# Crystals of space group R3 that contain sulfur: band gap and lattice parameter a

None of the values below were measured. The band gap and lattice parameter a of these 11 crystals of space group R3 that contain sulfur were calculated with PBE in CP2K 2026.2. Measured band gaps are usually larger than those calculated with PBE.

| crystal | band gap (eV) | a (Å) |
|---|---|---|
| Al3GaS6 | 1.868 | 6.12 |
| Ca2ZrHfS6 | 1.639 | 6.82 |
| ScAlGaInS6 | 1.576 | 6.34 |
| LuAlGa2S6 | 1.071 | 6.34 |
| Na2TaNbS6 | 0.898 | 6.74 |
| AlGa2InS6 | 0.724 | 6.30 |
| Li2TaVS6 | 0.508 | 6.26 |
| Pd4Te7S | 0.000 | 9.44 |
| Pd4Se3S5 | 0.000 | 8.65 |
| Pd4Te3S5 | 0.000 | 8.62 |
| Pd4TeS7 | 0.000 | 8.63 |

Pd4Te7S tops the list for lattice parameter a with 9.44 Å, while Al3GaS6 comes last with 6.12 Å. Where the lattice parameter a is larger, the band gap is mostly smaller. Not every pair fits. With a lattice parameter a of 6.82 Å, Ca2ZrHfS6 is ahead of Li2TaVS6 at 6.26 Å, but its band gap of 1.639 eV is larger than the 0.508 eV of Li2TaVS6. Among the 4 crystals that contain palladium, the mean lattice parameter a is 8.84 Å. For all the others it is 6.42 Å. With a lattice parameter a of 6.34 Å against 6.26 Å, ScAlGaInS6 and Li2TaVS6 are close in that respect. Their band gaps are not, at 1.576 eV and 0.508 eV.